Listed in this table are 7 films that contain silicon, together with their ionisation energy, band gap and electron affinity. All values were calculated with HSE06@PBE using GPAW. The crystal structures had previously been relaxed with PBEsol, and these calculations were made on the relaxed structures.

\begin{tabular}{lrrrrr}
\hline
crystal & crystal structure & film & ionisation energy (eV) & band gap (eV) & electron affinity (eV) \\
\hline
SiO2(001) & C2/c & 13.7 Å & 8.1 & 3.94 & 4.12 \\
Al2SiGeO7(010) & Cm & 7.9 Å & 8.8 & 4.73 & 4.04 \\
ZnSiS3(010) & Cc & 11.1 Å & 6.7 & 2.79 & 3.92 \\
Si2Ge(010) & Imma & 17.5 Å, H-capped & 4.7 & 1.29 & 3.45 \\
Si4GeSn(010) & Imm2 & 8.0 Å, H-capped & 4.8 & 1.52 & 3.30 \\
SnSiO4(110) & C222\_1 & 10.2 Å & 9.7 & 4.24 & 5.48 \\
Si3Ge(11-20) & P3m1 & 3.9 Å, H-capped & 6.0 & 3.67 & 2.34 \\
\hline
\end{tabular}

The electron affinity ranges from 2.34 eV for Si3Ge(11-20) to 5.48 eV for SnSiO4(110). The electron affinity generally increases with the ionisation energy. Where the ionisation energy is higher, the electron affinity is for the most part larger too. Compare Si3Ge(11-20) and Si2Ge(010): the ionisation energy is higher for Si3Ge(11-20) (6.0 eV against 4.7 eV), whereas the electron affinity of Si3Ge(11-20) is smaller (2.34 eV against 3.45 eV). This does not follow the tendency. The mean electron affinity is 4.55 eV for the 3 crystals that contain oxygen, as against 3.25 eV for the rest of the table.